**A table of crystals that contain copper with their density, elastic constant C33 and bulk modulus**

Here we collect 12 crystals that contain copper together with their density, elastic constant C33 and bulk modulus. Every value was calculated with PET-OMat-S, using UPET.

```
crystal      structure  density (g/cm³)  C33 (GPa)  bulk modulus (GPa)
CsCu4As3        P4/mmm            6.033      46.35                  37
Cd2Cu2N         P4/mmm            7.464      46.87                  68
NaCuS           P4/nmm            3.885      75.89                  50
BaGa4Cu3        P4/mmm            6.515      83.84                  56
LiCdCu6         P4/mmm            8.013     107.13                 102
CoCu2Sn           P4mm            9.006     190.92                 123
AlFeCu3Pd3       P-4m2            9.096     194.43                 149
Al3Cu2Rh        P4/mmm            6.432     197.40                 138
Al4Ni3Cu2Ru       P3m1            6.136     268.27                 137
FeCu              R-3m            8.469     274.76                 122
CoCu             P-3m1            8.981     292.13                 165
Co5Cu3           P-6m2            8.993     306.54                 167
```

The density is highest for AlFeCu3Pd3, at 9.096 g/cm³, and lowest for NaCuS, at 3.885 g/cm³. Crystals with a higher density mostly have a higher bulk modulus as well. One exception: Cd2Cu2N has a higher density than Al4Ni3Cu2Ru (7.464 g/cm³ against 6.136 g/cm³), while its bulk modulus is lower (68 GPa against 137 GPa). LiCdCu6 and Al3Cu2Rh also go against the tendency. Although LiCdCu6 has the higher density (8.013 g/cm³ compared with 6.432 g/cm³), its bulk modulus (102 GPa) is lower than that of Al3Cu2Rh (138 GPa). The 3 crystals that contain cobalt have a mean density of 8.993 g/cm³, the others one of 6.894 g/cm³.